Below are maximum zone-centre phonon frequency without LO shift, mean nearest-neighbour distance and minimum direct gap of 11 crystals that contain oxygen. The values come from PBE calculations run in the unnamed plane-wave code.

```json
[
  {"crystal": "NaLaSeO", "structure": "R3m", "max. phonon at Γ, no LO shift (cm⁻¹)": 295.5, "mean nearest-neighbour distance (Å)": 2.627, "minimum direct gap (eV)": 2.08},
  {"crystal": "Ba2SrZr3O9", "structure": "Cmmm", "max. phonon at Γ, no LO shift (cm⁻¹)": 750.0, "mean nearest-neighbour distance (Å)": 2.272, "minimum direct gap (eV)": 3.46},
  {"crystal": "ZrSnPb2O6", "structure": "P4/mmm", "max. phonon at Γ, no LO shift (cm⁻¹)": 714.7, "mean nearest-neighbour distance (Å)": 2.235, "minimum direct gap (eV)": 2.38},
  {"crystal": "ScPb2SbO6", "structure": "Fm-3m", "max. phonon at Γ, no LO shift (cm⁻¹)": 754.7, "mean nearest-neighbour distance (Å)": 2.188, "minimum direct gap (eV)": 2.68},
  {"crystal": "KSrLaTeO6", "structure": "F-43m", "max. phonon at Γ, no LO shift (cm⁻¹)": 752.8, "mean nearest-neighbour distance (Å)": 2.183, "minimum direct gap (eV)": 2.29},
  {"crystal": "Li2ZnSeO", "structure": "P4/mmm", "max. phonon at Γ, no LO shift (cm⁻¹)": 484.4, "mean nearest-neighbour distance (Å)": 2.163, "minimum direct gap (eV)": 0.39},
  {"crystal": "LuTaO4", "structure": "P-4m2", "max. phonon at Γ, no LO shift (cm⁻¹)": 637.6, "mean nearest-neighbour distance (Å)": 2.079, "minimum direct gap (eV)": 2.76},
  {"crystal": "AlGaTeO6", "structure": "P-42_1m", "max. phonon at Γ, no LO shift (cm⁻¹)": 755.8, "mean nearest-neighbour distance (Å)": 1.933, "minimum direct gap (eV)": 1.29},
  {"crystal": "In2Si2O7", "structure": "C2/m", "max. phonon at Γ, no LO shift (cm⁻¹)": 1102.0, "mean nearest-neighbour distance (Å)": 1.732, "minimum direct gap (eV)": 2.71},
  {"crystal": "SrSnB2O6", "structure": "R-3", "max. phonon at Γ, no LO shift (cm⁻¹)": 1196.9, "mean nearest-neighbour distance (Å)": 1.573, "minimum direct gap (eV)": 4.11},
  {"crystal": "NaCNO", "structure": "R3m", "max. phonon at Γ, no LO shift (cm⁻¹)": 2210.1, "mean nearest-neighbour distance (Å)": 1.521, "minimum direct gap (eV)": 4.60}
]
```

NaLaSeO has the largest mean nearest-neighbour distance, 2.627 Å. NaCNO has the smallest, 1.521 Å. Maximum zone-centre phonon frequency without LO shift and mean nearest-neighbour distance tend to move in opposite directions: where maximum zone-centre phonon frequency without LO shift is higher, mean nearest-neighbour distance is usually smaller. Ba2SrZr3O9 and Li2ZnSeO go against this tendency. Ba2SrZr3O9 has the higher maximum zone-centre phonon frequency without LO shift (750.0 cm⁻¹ against 484.4 cm⁻¹), yet its mean nearest-neighbour distance is larger: 2.272 Å against 2.163 Å.